For 10 films that contain palladium, the table gives the density of states near the Fermi level, work function and mean nearest-neighbour distance as PBE calculations in SIESTA yield them.

```
crystal            crystal structure                     film  DOS within 0.2 eV of the Fermi level (states/eV per atom)  work function (eV)  mean nearest-neighbour distance (Å)
Zr4Zn2PdPt(110)                    –  10 Å, Pt at the surface                                                      1.232                 4.0                                2.828
ZnAu2Pd3(11-20)                    –   8 Å, Zn at the surface                                                      0.450                 4.2                                2.687
Cu2Pd3(001)                        –  10 Å, Cu at the surface                                                      1.156                 4.1                                2.630
Co3PdPt2(110)                      –  11 Å, Pd at the surface                                                      1.351                 4.5                                2.576
NiPd2RuGe2(100)               P4/nmm                    3.6 Å                                                      1.017                 4.5                                2.500
NiPdTeSe(11-20)                 P3m1                    4.0 Å                                                      1.192                 4.6                                2.476
PdPtSi2(100)                  Pmn2_1                    3.6 Å                                                      0.648                 4.9                                2.453
Ni2Pd2Si3Sn(010)                   –  11 Å, Sn at the surface                                                      0.420                 4.2                                2.403
Ba2PdO3(100)                       –  10 Å, Ba at the surface                                                      0.276                 2.0                                2.214
Ba6Pd5Pb4O15(100)                  –  10 Å, Pb at the surface                                                      0.305                 4.0                                2.213
```

On the whole, the density of states near the Fermi level grows with the mean nearest-neighbour distance: where the mean nearest-neighbour distance is larger, the density of states near the Fermi level is mostly higher too. One exception involves ZnAu2Pd3(11-20) and NiPdTeSe(11-20). Although ZnAu2Pd3(11-20) has the larger mean nearest-neighbour distance, with 2.687 Å against 2.476 Å, its density of states near the Fermi level of 0.450 states/eV per atom is lower than that of NiPdTeSe(11-20), 1.192 states/eV per atom. Ba6Pd5Pb4O15(100) has the smallest mean nearest-neighbour distance of the set and Zr4Zn2PdPt(110) the largest, with 2.213 Å and 2.828 Å. With almost equal mean nearest-neighbour distance (2.476 Å for NiPdTeSe(11-20), 2.453 Å for PdPtSi2(100)), the two crystals still reach quite different values of density of states near the Fermi level, 1.192 states/eV per atom and 0.648 states/eV per atom.